## Log entry: density and formation energy of crystals that contain molybdenum

Here are density and formation energy for 13 crystals that contain molybdenum. All values come from rev-vdW-DF2 calculations run in VASP.

| crystal | structure | density (g/cm³) | formation energy (eV/atom) |
|---|---|---|---|
| WMoN2 | P-3m1 | 12.69 | −0.5021 |
| Pt3MoTe3Se4S | Pm | 8.77 | −0.1338 |
| WMoTe2Se2 | P3m1 | 8.41 | −0.3620 |
| TaNbWMoSe8 | Pmm2 | 7.71 | −0.7193 |
| ZrMoN2 | P-6 | 7.64 | −1.2087 |
| TaMo3Te6S2 | P-6m2 | 7.60 | −0.3935 |
| WMoTeS3 | P3m1 | 7.13 | −0.7549 |
| MoAsBr | P-6m2 | 6.98 | −0.0693 |
| TaWMo2S8 | P3m1 | 6.17 | −1.0492 |
| ZrMoSe4 | P-6m2 | 6.14 | −0.8784 |
| MoO3 | Cmcm | 4.70 | −2.0647 |
| ZrWMoO8 | P3m1 | 4.63 | −2.5597 |
| MoO3 | P4/ncc | 4.42 | −2.0938 |

- The density of WMoN2 is highest in the table at 12.69 g/cm³, while that of MoO3 (P4/ncc) is lowest at 4.42 g/cm³.
- Formation energy and density tend to go up together here: where the formation energy is higher, the density is mostly higher as well.
- Not every pair follows it. For MoAsBr the formation energy is −0.0693 eV/atom and for WMoN2 it is −0.5021 eV/atom, but the density of MoAsBr (6.98 g/cm³) is lower than that of WMoN2 (12.69 g/cm³).
- Same story for TaMo3Te6S2 versus TaNbWMoSe8. The formation energy of TaMo3Te6S2 is higher, −0.3935 eV/atom compared with −0.7193 eV/atom, but its density is lower, at 7.60 g/cm³ against 7.71 g/cm³ for TaNbWMoSe8.
- On average, the density is 4.58 g/cm³ for the 3 crystals that contain oxygen and 7.92 g/cm³ for the others.